This table covers 10 point defects in crystals that contain zinc. Listed are maximum gap near the Fermi level and change in volume per atom, calculated at the LDA level with GPAW.

```
crystal,crystal structure,defect,max. gap near the Fermi level (eV),change in volume (%)
ZnS,P6_3mc,"25% Al, +0.5% biaxial strain in the (0001) plane",2.08,-0.224
MgZn2O3,Cmc2_1,"La-doped, cell of 36 atoms",1.70,4.272
Zn4SeS3,P3m1,"P-doped, cell of 32 atoms",1.65,0.031
Zn2SeS,P3m1,12.5% P,1.50,0.002
Zn8SeS7,P3m1,"As-doped, cell of 48 atoms",1.49,0.507
ZnIn2S4,spinel,12.5% Mg,1.42,-1.143
Zn4CdSe2S3,R3m,"P-doped, cell of 30 atoms",1.07,-1.020
MgZn2S3,P3m1,"Sn-doped, +1% biaxial strain in the (0001) plane, cell of 24 atoms",1.01,3.205
ZnO,zinc blende,12.5% N,0.59,-0.272
Mg3Zn2CdO6,P3m1,16.7% N,0.49,0.274
```

Maximum gap near the Fermi level does not follow change in volume per atom in any clear way across this table. Values of change in volume per atom range from -1.143 % for ZnIn2S4 with 12.5% Mg to 4.272 % for La-doped MgZn2O3.